### Crystals that contain sulfur: degree of spin polarisation near the Fermi level, density of states near the Fermi level and maximum atomic spin moment

The numbers below are calculated, not measured: degree of spin polarisation near the Fermi level, density of states near the Fermi level and maximum atomic spin moment for 7 crystals that contain sulfur, obtained with RPBE in GPAW. Before these calculations, the structures had been relaxed with a different method, rev-vdW-DF2.

```
crystal    structure  degree of spin polarisation (%)  DOS within 0.2 eV of the Fermi level (states/eV per atom)  max. spin moment of an atom (μB)
ReGeSe2S2       P3m1                               62                                                        0.5                             0.658
PdReSe2S2       P3m1                               76                                                        0.5                             0.733
ReSnS4          P3m1                               77                                                        0.4                             0.748
ReSnSeS3        P3m1                               64                                                        0.4                             0.795
VPtS4           P2/m                               79                                                        0.4                             1.135
CrPtS4          P2/m                               39                                                        0.4                             2.421
MnGeSeS       Pmn2_1                                6                                                        0.1                             4.231
```

Looking down the columns, crystals with a larger maximum atomic spin moment usually show a lower density of states near the Fermi level.